What follows is a table of 10 crystals that contain copper. For each, the volume per atom, density and density of states near the Fermi level come from calculations with BLYP, carried out in SIESTA.

| crystal | structure | volume per atom (Å³) | density (g/cm³) | DOS within 0.2 eV of the Fermi level (states/eV per atom) |
|---|---|---|---|---|
| ZnCu | Pmma | 13.46 | 8.0 | 0.3 |
| YCu | CsCl type | 21.29 | 5.9 | 0.6 |
| TiAl2Cu | R3m | 16.04 | 4.3 | 0.6 |
| Al3NiCu | P3m1 | 14.92 | 4.5 | 0.2 |
| CoCu | NiAs type | 11.85 | 8.6 | 1.0 |
| TiAlNiCu | F-43m | 13.70 | 6.0 | 0.5 |
| TiAlCuIr | F-43m | 14.80 | 9.3 | 0.9 |
| Co3Cu | C2/m | 11.63 | 8.6 | 1.1 |
| ScCu2IN2 | I-4m2 | 15.58 | 5.8 | 0.3 |
| Ti3Cu | Cu3Au type | 16.12 | 5.3 | 1.7 |

No crystal here exceeds YCu in volume per atom, which reaches 21.29 Å³, and none falls below Co3Cu, at 11.63 Å³. On the whole, the density and the volume per atom move in opposite directions: where the density is higher, the volume per atom is usually smaller. One exception is YCu. Its density of 5.9 g/cm³ is higher than the 4.5 g/cm³ of Al3NiCu, but its volume per atom, at 21.29 Å³, is larger than that of Al3NiCu, at 14.92 Å³. At first it may seem odd that YCu is denser than Al3NiCu while having the larger volume per atom. The reason is that its atoms are heavier on average, at 76.23 u compared with 40.64 u, and that more than makes up for the extra space. TiAlCuIr and ZnCu also go against the trend. Although TiAlCuIr has the higher density of the two (9.3 g/cm³ versus 8.0 g/cm³), the volume per atom of TiAlCuIr is larger: 14.80 Å³, compared with 13.46 Å³ for ZnCu. Why is TiAlCuIr denser than ZnCu despite its larger volume per atom? The difference in average atomic mass, 82.65 u against 64.46 u, accounts for it fully.